### Calculated lattice parameter a and density for crystals of space group Fm-3m that contain chlorine

Below are lattice parameter a and density of 8 crystals of space group Fm-3m that contain chlorine. None of the values is measured. They were computed in UPET 0.3.1 with PET-OMat-S+D3(BJ).

| crystal | a (Å) | density (g/cm³) |
|---|---|---|
| Cs2AgBiCl6 | 10.794 | 4.2 |
| Cs2LaAgCl6 | 10.934 | 3.7 |
| Rb2InAgCl6 | 10.402 | 3.6 |
| Rb2LaAgCl6 | 10.861 | 3.3 |
| Cs2TiCl6 | 10.264 | 3.2 |
| K2LaAgCl6 | 10.815 | 2.8 |
| K3SbCl6 | 11.073 | 2.2 |
| K3ScCl6 | 10.735 | 2.0 |

- No crystal here exceeds K3SbCl6 in lattice parameter a, at 11.073 Å. None falls below Cs2TiCl6, at 10.264 Å.
- No clear trend links the density to the lattice parameter a here.
- Along K2LaAgCl6 10.815 Å, Rb2LaAgCl6 10.861 Å, Cs2LaAgCl6 10.934 Å, one element moves down a group. The lattice parameter a goes up without a break.